Calculated formation energy, density and volume per atom of crystals of four elements

I calculated the formation energy, density and volume per atom of 12 crystals of four elements with PBE+D3(BJ), using GPAW 26.7.0, and collect the results in the table below. Unlike the other columns, the mean atomic mass is not a result of the calculations but is fixed by the formula.

```
crystal    structure  mean atomic mass (u)  formation energy (eV/atom)  density (g/cm³)  volume per atom (Å³)
Na4SrS2F2     P4/mmm                  31.3                      −1.846            2.061                  25.2
Nb2AsPS6          Cm                  48.4                      −0.594            4.104                  19.6
SrZrI2O2        P4mm                  77.4                      −2.561            5.566                  23.1
HfV4Se5S5       P3m1                  62.5                      −0.902            5.590                  18.6
ZrHf2SeS5       P3m1                  76.4                      −1.637            5.746                  22.1
SbAsTeSe2       P2/m                  96.4                      −0.109            6.198                  25.8
ScAuSeS         P3m1                  88.2                      −0.926            6.221                  23.6
AlGaIn2O6         R3                  42.2                      −1.986            6.329                  11.1
TaSbP2I2       P-6m2                 103.1                      −0.196            6.446                  26.6
NbReWS6           Cm                  72.8                      −0.999            6.923                  17.5
TaW2MoS8        Pmm2                  75.1                      −1.027            7.067                  17.6
HfVSnTe6        P3m1                 123.7                      −0.369            7.380                  27.8
```

On the whole, the mean atomic mass rises with the volume per atom: where the volume per atom is larger, the mean atomic mass is mostly higher too. This does not hold for Na4SrS2F2 and TaW2MoS8. Although Na4SrS2F2 has the larger volume per atom (25.2 Å³ against 17.6 Å³), its mean atomic mass (31.3 u) is lower than that of TaW2MoS8 (75.1 u). In this set, the volume per atom is largest for HfVSnTe6 and smallest for AlGaIn2O6, at 27.8 Å³ and 11.1 Å³ respectively.